For 14 crystals of four elements, the band gap, effective hole mass and effective electron mass were obtained from r2SCAN calculations carried out with GPAW 26.7.0, and the results are collected in the following table. Unlike the other columns, the mean atomic mass is determined by the formula alone and was not calculated.

```
crystal              band gap (eV)  mean atomic mass (u)  hole mass (mₑ)  electron mass (mₑ)
HfSiSn2O8 (Pmmm)             2.413                  47.7           2.085                0.32
LaLuAl2O6 (P-3m1)            3.981                  46.4           2.013                0.40
HfTi2SiO8 (Pm)               2.169                  35.9           1.849                1.24
K4Ag2AsP (Amm2)              1.459                  59.8           1.836                0.40
Ba3TiSn2O9 (P4/mmm)          2.155                  56.1           1.810                0.27
TiSi2GeO8 (Imm2)             2.289                  25.4           1.471                1.50
BaSr2Zr3O9 (P-3m1)           3.830                  48.7           1.272                0.51
Na2SrSiS4 (I-42m)            3.556                  36.2           1.245                0.51
Si3GeC2N8 (Pm)               2.030                  20.9           1.042                0.48
YScAlN3 (Pm)                 1.001                  33.8           0.659                0.36
AlAgSeS (Cc)                 2.109                  61.5           0.610                0.20
Mg3Cd3Te5Se (P3m1)           1.199                  93.9           0.370                0.17
Na2AgSbBr6 (Fm-3m)           1.014                  75.5           0.317                0.28
Cd6TeSe3S2 (Pm)              0.801                  91.9           0.302                0.10
```

- As a rule, those crystals whose effective hole mass is larger also have a band gap that is larger.
- Not every crystal fits. HfTi2SiO8 has a larger effective hole mass than BaSr2Zr3O9 (1.849 mₑ against 1.272 mₑ), but a smaller band gap (2.169 eV against 3.830 eV).
- Splitting the table into the 6 crystals that contain oxygen and the remainder gives mean band gaps of 2.806 eV and 1.646 eV, respectively.